Calculated densities of states near the Fermi level of crystals of four elements

The following 13 crystals of four elements are shown with densities of states near the Fermi level. The calculations used TPSS and were run in VASP 6.6.1. The geometries come from an earlier relaxation with PBEsol. The mean atomic mass is fixed by the formula. It is not an output of the calculations.

```
crystal	structure	DOS within 0.2 eV of the Fermi level (states/eV per atom)	mean atomic mass (u)
CoPd5Si2Ge	Amm2	0.44	80
TiNi2PtSi4	Pm	0.47	59
ZrNi2PtSi4	Pm	0.38	65
Mg2CdCu3Sb4	P-42m	0.40	84
Al3NiCuPt	P3m1	0.25	66
CaFe2AsP	I4mm	0.44	52
Pd2Pt3Si3Ge2	Cmmm	0.35	103
Mg2AgH3O	P4/mmm	0.07	25
SrZrTi2O6	P4/mmm	0.49	37
Nb2AsNO	P2/m	0.52	58
AlSbSe2O2	Cmmm	0.35	56
ZrVWC2	R3m	0.33	70
ScTaCO	P-6m2	0.15	63
```

Sorting these crystals by mean atomic mass gives no clear order in density of states near the Fermi level. The density of states near the Fermi level is highest for Nb2AsNO (0.52 states/eV per atom) and lowest for Mg2AgH3O (0.07 states/eV per atom).